**Calculated transverse speed of sound, lattice parameter a and Young's modulus: crystals with the zinc-blende structure**

For 12 crystals with the zinc-blende structure, we calculated the transverse speed of sound, lattice parameter a and Young's modulus with PET-OMAD-S, using UPET. The results are collected in the table.

```
crystal	transverse speed of sound (km/s)	a (Å)	Young's modulus (GPa)
AgBr	0.883	6.14	12
SiGe	3.427	5.54	116
AlAs	3.148	5.68	93
CdSe	1.611	6.08	40
GeSn	2.118	6.11	64
ZnS	2.811	5.36	87
BeO	6.861	3.80	348
MgO	4.218	4.58	130
CdS	1.849	5.83	45
BSb	3.390	5.22	172
PdTe	0.853	5.97	16
ZnSe	2.282	5.64	73
```

As a tendency, a crystal with a higher Young's modulus also has a higher transverse speed of sound. BSb and SiGe go against this tendency. The Young's modulus is 172 GPa for BSb and 116 GPa for SiGe, so it is higher for BSb, but the transverse speed of sound of BSb is lower: 3.390 km/s compared with 3.427 km/s. The Young's modulus ranges from 12 GPa for AgBr to 348 GPa for BeO.